The table below lists the density of states near the Fermi level and volume per atom of 10 crystals that contain nickel, all calculated with PBEsol in VASP.

| crystal | DOS within 0.2 eV of the Fermi level (states/eV per atom) | volume per atom (Å³) |
|---|---|---|
| TiAl3Ni2 (P4/mmm) | 0.558 | 13.1 |
| Al4NiCu3 (P4/mmm) | 0.229 | 12.6 |
| Mg2Ni3P (R-3m) | 0.510 | 12.5 |
| CaZrNi6B (P4mm) | 0.415 | 12.4 |
| Mn3Ni2AgP3 (Amm2) | 0.624 | 11.9 |
| Ni2CuW (Heusler) | 0.860 | 11.9 |
| Ni4Si3Ge (Amm2) | 0.293 | 11.7 |
| AlNi2Cu2 (R-3m) | 0.642 | 11.5 |
| FeNi3Si4 (R3) | 0.381 | 10.9 |
| NiB (NiAs type) | 0.551 | 8.3 |

Among the crystals in the table, Ni2CuW has the highest density of states near the Fermi level at 0.860 states/eV per atom, and Al4NiCu3 has the lowest at 0.229 states/eV per atom. In this table, density of states near the Fermi level and volume per atom do not appear to be related in any clear way. TiAl3Ni2 and NiB have nearly the same density of states near the Fermi level (0.558 states/eV per atom and 0.551 states/eV per atom), but their volumes per atom clearly differ: 13.1 Å³ against 8.3 Å³.